Calculations were carried out with GPAW at the WC level for 11 films that contain magnesium. The ionisation energy, electron affinity and minimum direct gap obtained are listed below. Structural relaxation had been performed with PBEsol before the calculations reported here.

```
crystal,crystal structure,film,ionisation energy (eV),electron affinity (eV),minimum direct gap (eV)
MgCdSeS(11-20),P3m1,16.7 Å,6.2,4.2,1.96
MgS(001),rock salt,12.9 Å,5.5,2.7,3.16
MgCd2HgSe4(010),Cm,10.7 Å,5.7,4.4,1.26
MgZnO2(11-20),P3m1,9.8 Å,5.8,3.7,2.09
MgZnSe2(11-20),R3m,10.2 Å,5.9,3.8,2.14
Mg2ZnHg2Te5(010),Cm,9.0 Å,5.3,3.9,1.46
MgCdSe2(11-20),R3m,4.3 Å,6.1,3.6,2.45
MgZnTe2(11-20),P3m1,4.4 Å,5.9,2.8,3.02
Mg3Te2S(11-20),P-3m1,4.0 Å,5.2,3.5,1.68
Mg2PbSe3(001),–,"9 Å, Mg at the surface",5.0,4.7,0.74
Mg3HgTe2S2(11-20),P3m1,8.6 Å,5.5,3.7,1.84
```

Among the crystals listed, the minimum direct gap is largest for MgS(001), at 3.16 eV, and smallest for Mg2PbSe3(001), at 0.74 eV. The electron affinity and the minimum direct gap are found to change in opposite directions in most cases. A departure from this tendency is seen for MgZnSe2(11-20) and Mg3Te2S(11-20). Although the electron affinity of MgZnSe2(11-20) (3.8 eV) is larger than that of Mg3Te2S(11-20) (3.5 eV), its minimum direct gap is larger, at 2.14 eV against 1.68 eV. For the 3 entries that contain mercury, the minimum direct gap averages 1.52 eV. The remaining entries average 2.16 eV.